**Calculated effective electron mass and band gap across crystals that contain gallium**

The table below lists effective electron mass and band gap for 15 crystals that contain gallium, all calculated with PW91 in FLEUR. The structures used here had already been relaxed with PBEsol.

| crystal | structure | electron mass (mₑ) | band gap (eV) |
|---|---|---|---|
| ScGa2InO6 | R3 | 0.296 | 2.896 |
| GaAlN2 | P-4m2 | 0.254 | 2.863 |
| Li2GaInO4 | P2/m | 0.362 | 2.906 |
| Sr2GaSbO6 | Fm-3m | 0.199 | 1.131 |
| GaInAg2O4 | P2/m | 0.310 | 0.399 |
| AlGa2Sb3 | I-4m2 | 0.027 | 0.344 |
| GaInN2 | P3m1 | 0.058 | 0.360 |
| Al2GaBN4 | Pm | 0.347 | 3.738 |
| AlGa2As3 | I-4m2 | 0.055 | 0.839 |
| YGaN2 | R-3m | 0.418 | 1.553 |
| YGaN2 | P-3m1 | 0.245 | 0.364 |
| GaAs | zinc blende | 0.026 | 0.430 |
| GaP | zinc blende | 0.321 | 1.583 |
| LuScGa2O6 | P-3m1 | 0.353 | 2.676 |
| GaP | wurtzite | 0.182 | 1.374 |

The effective electron mass runs from 0.026 mₑ for GaAs up to 0.418 mₑ for YGaN2 (R-3m). On the whole, the effective electron mass follows the band gap: a crystal with a larger band gap usually has a larger effective electron mass. The tendency does not hold for ScGa2InO6 compared with YGaN2 (R-3m). Although the band gap of ScGa2InO6 is larger, at 2.896 eV against 1.553 eV, its effective electron mass of 0.296 mₑ is smaller than the 0.418 mₑ of YGaN2 (R-3m). The band gap hardly separates GaInN2 (0.360 eV) from YGaN2 (P-3m1) (0.364 eV), while the effective electron mass does: 0.058 mₑ for GaInN2, 0.245 mₑ for YGaN2 (P-3m1).